## Table of transverse speed of sound, lattice parameter c, density of states near the Fermi level and elastic constant C44 for crystals of the NiAs type that contain lead

Using the unnamed code with PBEsol, we calculated the transverse speed of sound, lattice parameter c, density of states near the Fermi level and elastic constant C44 of 6 crystals of the NiAs type that contain lead. Here are the numbers.

| crystal | transverse speed of sound (km/s) | c (Å) | DOS within 0.2 eV of the Fermi level (states/eV per atom) | C44 (GPa) |
|---|---|---|---|---|
| IrPb | 1.76 | 5.6013 | 0.5 | 84.76 |
| RhPb | 1.77 | 5.7391 | 0.4 | 82.28 |
| PdPb | 1.46 | 5.5070 | 0.5 | 44.07 |
| PtPb | 1.52 | 5.4674 | 0.5 | 40.99 |
| SiPb | 1.52 | 7.4226 | 0.6 | 34.01 |
| AuPb | 1.14 | 5.5905 | 0.3 | 25.68 |

Of all the crystals listed, RhPb has the highest transverse speed of sound at 1.77 km/s, while AuPb has the lowest at 1.14 km/s. Crystals with a higher elastic constant C44 tend to have a higher transverse speed of sound as well, though not in every case. The trend does not hold for PdPb and SiPb. The elastic constant C44 is 44.07 GPa for PdPb and 34.01 GPa for SiPb, while the transverse speed of sound is 1.46 km/s for PdPb, which is lower than the 1.52 km/s of SiPb.